Listed below are 6 crystals of space group P-3m1 that contain iodine, each with its minimum direct gap, lattice parameter c and formation energy as calculated with r2SCAN in the unnamed code.

| crystal | minimum direct gap (eV) | c (Å) | formation energy (eV/atom) |
|---|---|---|---|
| Cu3IBr2 | 0.74 | 9.403 | −0.198 |
| Ag3IBr2 | 1.37 | 10.115 | −0.489 |
| Cs2RbGe3I9 | 0.57 | 10.269 | −1.041 |
| Cs2RbSn3I9 | 0.45 | 10.766 | −1.175 |
| Cs2RbPb3I9 | 1.71 | 10.967 | −1.291 |
| K3I2Cl | 4.46 | 11.857 | −1.947 |

Between K3I2Cl and Cu3IBr2 lies the full spread in formation energy, from −1.947 eV/atom to −0.198 eV/atom. Sorted by lattice parameter c, the crystals stand in exactly the reverse of their order by formation energy, without exception. Down the series Cs2RbGe3I9 −1.041 eV/atom, Cs2RbSn3I9 −1.175 eV/atom, Cs2RbPb3I9 −1.291 eV/atom, the formation energy falls at each step.